**Crystals that contain gallium: Young's modulus and Debye temperature**

The table below holds 12 crystals that contain gallium. Its columns give the Young's modulus and Debye temperature. The values come from calculations with SevenNet-l3i5 in SevenNet 0.13.0.

```
crystal          structure  Young's modulus (GPa)  elastic Debye temperature (K)
NbGa2W5              P-4m2                 191.00                            288
Sc2GaInO6               R3                 180.47                            530
ScGaCu2O4            P-6m2                 126.58                            436
YGaCu2O4              Imm2                 111.19                            388
ScGa2InS6            P-3m1                  59.19                            288
GaAlSb2             P4/mmm                  55.55                            217
ScGa3           Cu3Au type                  52.86                            231
NbMnGaCo             F-43m                  50.61                            205
AlGaIn2Te3Se          Immm                  48.45                            196
Al3GaTeSeS2             P1                  38.32                            236
GaTlSb2              P-4m2                  28.81                            134
Ga2Au         antifluorite                  11.88                             83
```

A higher Young's modulus usually means a higher Debye temperature in this table. The link is a tendency, not an exact one. Compare NbGa2W5 with ScGaCu2O4. The Young's modulus of NbGa2W5 is higher, 191.00 GPa against 126.58 GPa. But the Debye temperature of NbGa2W5 is lower, 288 K against 436 K.